**Calculated elastic constant C33, bulk modulus, longitudinal speed of sound and Young's modulus of crystals of space group R3m that contain sulfur**

This table contains calculated elastic constant C33, bulk modulus, longitudinal speed of sound and Young's modulus for 13 crystals of space group R3m that contain sulfur. Method: PBEsol. Code: VASP.

```
crystal     C33 (GPa)  bulk modulus (GPa)  longitudinal speed of sound (km/s)  Young's modulus (GPa)
Be3CdSeS3         188                  78                                5.89                 103.73
ZnS               148                  79                                5.44                  89.73
CdZnS2            123                  68                                4.67                  63.91
MgZn3Se2S2        117                  66                                4.85                  67.84
CdPbSeS            93                  67                                3.67                  68.55
MgCd3Se2S2         88                  55                                4.06                  44.46
Hg5TeSeS3          85                  53                                3.03                  38.69
Hg5Se4S            84                  53                                3.02                  39.79
MgCd3Se3S          84                  53                                3.90                  42.76
MgHg3Se2S2         83                  54                                3.33                  41.08
Cd2TeS             80                  49                                3.55                  40.91
TlCdSbS            74                  44                                3.15                  39.17
Cd3HgTe3S          64                  44                                3.18                  38.66
```

Extremes of Young's modulus: maximum 103.73 GPa (Be3CdSeS3), minimum 38.66 GPa (Cd3HgTe3S). The table shows a broad positive relation between Young's modulus and bulk modulus: a higher Young's modulus usually accompanies a higher bulk modulus.

An exception is Cd2TeS: its Young's modulus is higher than that of Hg5TeSeS3 (40.91 GPa against 38.69 GPa), yet its bulk modulus is lower (49 GPa against 53 GPa). Replacing one element by the next heavier member of its group lowers the Young's modulus each time (MgZn3Se2S2 67.84 GPa, MgCd3Se2S2 44.46 GPa, MgHg3Se2S2 41.08 GPa).